# Calculated band gap, ionisation energy, electron affinity and surface energy of films with (100) faces

The table lists the band gap, ionisation energy, electron affinity and surface energy of 8 films with (100) faces, calculated with r2SCAN in VASP 6.6.1.

```
crystal         crystal structure   film  band gap (eV)  ionisation energy (eV)  electron affinity (eV)  surface energy (J/m²)
KAuS(100)                    Cmcm  6.3 Å           2.49                    4.72                     2.2                    0.2
KHF2(100)                  I4/mcm  8.4 Å           7.74                    8.59                     0.9                    0.3
Ag2S3(100)                   Fdd2  6.0 Å           1.11                    5.76                     4.7                    0.4
Cs2PdI6(100)               I4/mmm  4.6 Å           1.13                    5.98                     4.9                    0.1
Sr2TaGaO6(100)               I4/m  5.5 Å           3.91                    5.11                     1.2                    1.2
Ta2ZnO6(100)             P4_2/mnm  4.7 Å           3.88                    7.86                     4.0                    1.1
Sr2GaSbO6(100)               I4/m  5.5 Å           2.47                    5.44                     3.0                    1.2
CaSO4(100)                   Cmcm  3.5 Å           5.89                    7.48                     1.6                    0.4
```

The largest band gap in the table belongs to KHF2(100) (7.74 eV), the smallest to Ag2S3(100) (1.11 eV). The band gap and the electron affinity tend to move in opposite directions: where the band gap is larger, the electron affinity is usually smaller. Cs2PdI6(100) goes against this tendency. Its band gap is larger than that of Ag2S3(100) (1.13 eV against 1.11 eV), yet its electron affinity is larger (4.9 eV against 4.7 eV). With a band gap of 3.91 eV for Sr2TaGaO6(100) and 3.88 eV for Ta2ZnO6(100), the two are close in band gap, yet their electron affinities differ clearly: 1.2 eV against 4.0 eV.